Outward shift of the neighbours, defect formation energy and maximum shift of a host atom computed for a set of silicon vacancies in crystals that contain germanium

Below are the outward shift of the neighbours, defect formation energy and maximum shift of a host atom of 7 silicon vacancies in crystals that contain germanium. They were calculated with UPET, using PET-MAD-S 1.6.

| crystal | crystal structure | defect | mean outward shift of neighbours (Å) | defect formation energy (eV) | max. shift of a host atom (Å) |
|---|---|---|---|---|---|
| Si3Ge | Amm2 | Si vacancy (next to 1 Ge and 3 Si), +0.75% biaxial strain in the (11-20) plane, cell of 31 atoms | 0.42 | 2.95 | 0.7 |
| Si2GeC | P6_3mc | Si vacancy (3-fold site), cell of 31 atoms | 0.07 | 0.18 | 2.0 |
| Si7Ge | R3m | Si vacancy (site 3 of 7), cell of 31 atoms | -0.18 | 3.16 | 0.2 |
| Si2Ge | P3m1 | Si vacancy (site 4 of 8), cell of 47 atoms | -0.20 | 3.17 | 0.3 |
| Si3Ge5 | P-43m | Si vacancy, cell of 31 atoms | -0.30 | 2.81 | 0.4 |
| Si3Ge2C | I-4m2 | Si vacancy (next to 2 Ge and 2 Si), cell of 29 atoms | -0.33 | 1.64 | 0.5 |
| SiGe7 | R3 | Si vacancy, cell of 31 atoms | -0.35 | 2.63 | 1.1 |

At 3.17 eV, the Si vacancy in Si2Ge showed the highest defect formation energy of the table. The Si vacancy in Si2GeC showed the lowest defect formation energy, at 0.18 eV. Maximum shift of a host atom and defect formation energy tended to move in opposite directions: where the maximum shift of a host atom was larger, the defect formation energy was mostly lower. The Si vacancy in Si3Ge and the Si vacancy in Si3Ge5 did not follow this tendency. The Si vacancy in Si3Ge had the larger maximum shift of a host atom of the two (0.7 Å against 0.4 Å), but its defect formation energy of 2.95 eV was higher than the 2.81 eV of the Si vacancy in Si3Ge5. Defect energies were given for neutral defects, with atoms exchanged with the pure elements.